## A table of point defects in crystals that contain magnesium: substitution energy and distance to the site's neighbours

Using PET-OMAD-S in UPET 0.3.1, we calculated the substitution energy and distance to the site's neighbours of 18 point defects in crystals that contain magnesium, and the results are collected in the table below.

```
crystal	crystal structure	defect	substitution energy (eV)	mean distance to neighbours (Å)
MgSc6CdC2	Fm-3m	In-doped, cell of 40 atoms	-1.801	3.162
CaMg3	Fm-3m	Zn-doped, cell of 32 atoms	0.252	3.098
NaMgAs	P4/nmm	S-doped, cell of 24 atoms	-0.894	3.071
BaMg2Bi2	P-3m1	Te-doped, cell of 30 atoms	-1.002	2.988
Mg5Au	R32	Pt-doped, cell of 24 atoms	-0.446	2.969
MgAl3	Cmmm	Zn-doped, cell of 32 atoms	0.052	2.867
Mg5CdTe6	C2	Al-doped, cell of 36 atoms	1.114	2.855
Mg2Si	antifluorite	Ca-doped, cell of 24 atoms	-0.231	2.825
MgAl2Cu	Cmcm	Si-doped, cell of 32 atoms	0.148	2.818
LiMgSb	half-Heusler	Te-doped, cell of 24 atoms	-0.795	2.724
MgAl2	I4_1/amd	Si-doped, +1.5% biaxial strain in the (001) plane, cell of 24 atoms	-0.027	2.638
Li2Mg3As2Se	P4/mmm	P-doped, cell of 32 atoms	1.401	2.553
MgGeAs2	I-42d	Ag-doped, cell of 40 atoms	1.450	2.549
Mg2GaAgS4	Pmn2_1	Au-doped, cell of 32 atoms	0.599	2.491
MgCu4Sn	F-43m	Zn-doped, cell of 24 atoms	-0.160	2.462
MgZn2Te3	P3m1	As-doped, cell of 24 atoms	1.064	2.417
Mg2ZnO3	P-3m1	Sn-doped, +1.2% biaxial strain in the (0001) plane, cell of 24 atoms	5.889	2.287
MgZnO2	P3m1	In-doped, cell of 36 atoms	1.093	2.098
```

In-doped MgSc6CdC2 has the largest distance to the site's neighbours in the table, 3.162 Å, and In-doped MgZnO2 the smallest distance to the site's neighbours, 2.098 Å. As a loose trend, the distance to the site's neighbours is smaller in those crystals whose substitution energy is higher. The comparison of Al-doped Mg5CdTe6 with Zn-doped MgCu4Sn goes against the trend. With 1.114 eV to -0.160 eV, Al-doped Mg5CdTe6 has the higher substitution energy, but with 2.855 Å to 2.462 Å, its distance to the site's neighbours is the larger of the two. Al-doped Mg5CdTe6 (1.114 eV) and In-doped MgZnO2 (1.093 eV) are a near match in substitution energy. In distance to the site's neighbours, however, they stand well apart, at 2.855 Å and 2.098 Å. These energies are for neutral defects, with atoms exchanged against the pure elements.